Birefringence and Poisson's ratio of crystals of four elements

Here we look at 15 crystals of four elements. Their birefringence and Poisson's ratio were calculated with PBE, using VASP 6.6.1, and are given in the table.

```
crystal     structure  birefringence, extraordinary less ordinary index  Poisson's ratio
ScAl2InN4       P-42m                                             0.063           0.3075
CsRbSnCl6       F-43m                                             0.000           0.2824
MgIn4CdO8       F-43m                                             0.000           0.3265
Zn2Be2SeS3       P3m1                                             0.032           0.2767
Ba2LuNbO6       Fm-3m                                             0.000           0.2443
Li6BrClO2      P4/mmm                                            −0.005           0.2082
LaGa2BiO6          R3                                            −0.078           0.2848
MgGa4CdO8       F-43m                                             0.000           0.3261
Li2NbAsO6          R3                                            −0.415           0.3108
CsRbCd2F6       Fm-3m                                             0.000           0.3108
Li2TaNbO6         R-3                                             0.113           0.2204
Li4Zn4AsP3      P-43m                                             0.000           0.1886
Sr2HfPbO6       Fm-3m                                             0.000           0.2798
Ca2ZrHfO6      P4/mmm                                             0.001           0.2683
Y2ScAlO6          R-3                                            −0.132           0.2707
```

MgIn4CdO8 comes out with the highest Poisson's ratio in the table, 0.3265, while Li4Zn4AsP3 has the lowest, 0.1886. The Poisson's ratio and the birefringence do not seem to be connected in any clear way here. If we only looked at the Poisson's ratio, ScAl2InN4 and Li2NbAsO6 would seem alike (0.3075 and 0.3108), but the birefringence separates them clearly (0.063 against -0.415).